For 8 crystals of two elements, the density of states near the Fermi level and Fermi velocity were computed with PBE. The program used was FLEUR MaX-R8.1. The table summarises the results. The geometry of each crystal was fixed in advance by a relaxation with LDA. We should point out that the mean atomic mass is simply obtained from the formula and was not calculated.

<table>
<tr><th>crystal</th><th>structure</th><th>mean atomic mass (u)</th><th>DOS within 0.2 eV of the Fermi level (states/eV per atom)</th><th>mean Fermi velocity (×10⁵ m/s)</th></tr>
<tr><td>TiN</td><td>rock salt</td><td>30.9</td><td>0.40</td><td>7.38</td></tr>
<tr><td>CoSi2</td><td>fluorite</td><td>38.4</td><td>0.33</td><td>7.63</td></tr>
<tr><td>V2Co</td><td>antifluorite</td><td>53.6</td><td>1.66</td><td>2.41</td></tr>
<tr><td>MnFe3</td><td>Cmmm</td><td>55.6</td><td>1.63</td><td>2.98</td></tr>
<tr><td>ZnNi</td><td>R-3m</td><td>62.0</td><td>0.70</td><td>4.50</td></tr>
<tr><td>InAg2</td><td>R3m</td><td>110.2</td><td>0.30</td><td>10.65</td></tr>
<tr><td>Ce3Al</td><td>Cu3Au type</td><td>111.8</td><td>3.03</td><td>1.40</td></tr>
<tr><td>PtRh</td><td>R-3m</td><td>149.0</td><td>1.61</td><td>4.47</td></tr>
</table>

Of the crystals in the table, InAg2 has the highest Fermi velocity, 10.65 ×10⁵ m/s, and Ce3Al has the lowest, 1.40 ×10⁵ m/s. There is no exception here: the sequence by Fermi velocity is the sequence by density of states near the Fermi level read backwards.